## Computed Young's modulus, Debye temperature and Poisson's ratio for a set of crystals that contain sodium

A table of 15 crystals that contain sodium is given below, with the Young's modulus, Debye temperature and Poisson's ratio of each. These quantities were computed with SevenNet-l3i5, and SevenNet was used for the calculations.

```
crystal      structure  Young's modulus (GPa)  elastic Debye temperature (K)  Poisson's ratio
NaLiB2C2         P-6m2                    246                        1040.95            0.207
Na3TaSb2O9       P-3m1                    265                         618.41            0.242
NaLiY2Se4           Cm                     57                         258.13            0.256
NaBeAs        P6_3/mmc                     62                         347.90            0.261
NaCl         rock salt                     35                         298.13            0.265
NaSnS2            Imma                     60                         293.43            0.272
Na6Se2ClO8F      Fm-3m                     51                         355.38            0.272
Na4SiGeSO5          Cm                     56                         375.98            0.299
NaAlSi          P4/nmm                     38                         319.92            0.305
Na7LiO8           C2/m                     53                         412.12            0.305
Na6ZnAl2          C2/m                     18                         217.83            0.334
Na2LiRh3O6        C2/m                    128                         432.69            0.337
NaLi2Sb        Heusler                     27                         214.41            0.344
NaLaRu2O6       P4/mmm                    125                         394.01            0.377
NaYZr2O6          Pmm2                     42                         254.49            0.417
```

For NaLiB2C2, the Debye temperature is highest in the table, at 1040.95 K. For NaLi2Sb, it is lowest, at 214.41 K. A higher Young's modulus mostly goes with a higher Debye temperature in this table, but not in every case. An exception to this tendency is formed by NaBeAs and Na7LiO8. The Young's modulus of NaBeAs is higher (62 GPa against 53 GPa), yet its Debye temperature (347.90 K) is lower than that of Na7LiO8 (412.12 K). A further exception is found for NaSnS2 and Na6Se2ClO8F. The higher Young's modulus is held by NaSnS2 (60 GPa against 51 GPa), yet its Debye temperature is lower: 293.43 K compared with 355.38 K for Na6Se2ClO8F.